Table of calculated Fermi velocity and density of states near the Fermi level: crystals that contain phosphorus

This table gives calculated values, not measured ones: the Fermi velocity and density of states near the Fermi level of 10 crystals that contain phosphorus, obtained with PBE in FLEUR. All calculations use structures relaxed beforehand with PBEsol. The formula alone fixes the mean atomic mass, so this column is not a calculated result.

```
crystal,structure,mean atomic mass (u),mean Fermi velocity (×10⁵ m/s),DOS within 0.2 eV of the Fermi level (states/eV per atom)
VMnP2,P-3m1,42.0,2.583,0.71
GaP,rock salt,50.3,8.302,0.53
Mn2PBr,P3m1,55.2,2.167,0.60
GaInP2,R-3m,61.6,6.947,0.53
AlInSbP,Pmm2,73.6,9.435,0.36
SnP,I4mm,74.8,13.582,0.25
In2AsP,R-3m,83.9,6.986,0.53
TaNbP2,P-6m2,84.0,3.532,0.59
MnCrBiP,P3m1,86.7,2.924,0.70
MnPtP,half-Heusler,93.7,5.288,0.33
```

The highest Fermi velocity belongs to SnP (13.582 ×10⁵ m/s), the lowest to Mn2PBr (2.167 ×10⁵ m/s). Crystals with a higher Fermi velocity mostly have a lower density of states near the Fermi level. GaP departs from this tendency: its Fermi velocity is higher than that of MnPtP (8.302 ×10⁵ m/s against 5.288 ×10⁵ m/s), yet its density of states near the Fermi level is higher (0.53 states/eV per atom against 0.33 states/eV per atom).